With SIESTA 5.4.2, the formation energy, density and volume per atom were computed at the optB88-vdW level for 8 crystals of space group P3m1, which are collected in the following table.

```
crystal      formation energy (eV/atom)  density (g/cm³)  volume per atom (Å³)
InCoCu                             0.46             8.47                 15.51
GePb4C3                            1.23             8.39                 23.18
Hf2Te2SeS                         -1.27             7.36                 27.20
SnPbCO                             0.01             7.31                 20.11
HfTi4NbC6                         -0.99             6.82                 10.86
GaIn3N4                           -0.25             6.38                 15.30
Zn2Cd3HgSe6                       -0.56             5.67                 27.90
ZnGe2SnO5                         -1.30             5.07                 14.90
```

Crystals with a higher formation energy tend to have a higher density as well. An exception to this tendency is GaIn3N4: its formation energy is higher than that of Hf2Te2SeS (-0.25 eV/atom against -1.27 eV/atom), yet its density is lower (6.38 g/cm³ against 7.36 g/cm³). The formation energy ranges from -1.30 eV/atom for ZnGe2SnO5 to 1.23 eV/atom for GePb4C3.

These calculations give no indication of whether every crystal listed can be made. Some of the crystals exist only on paper.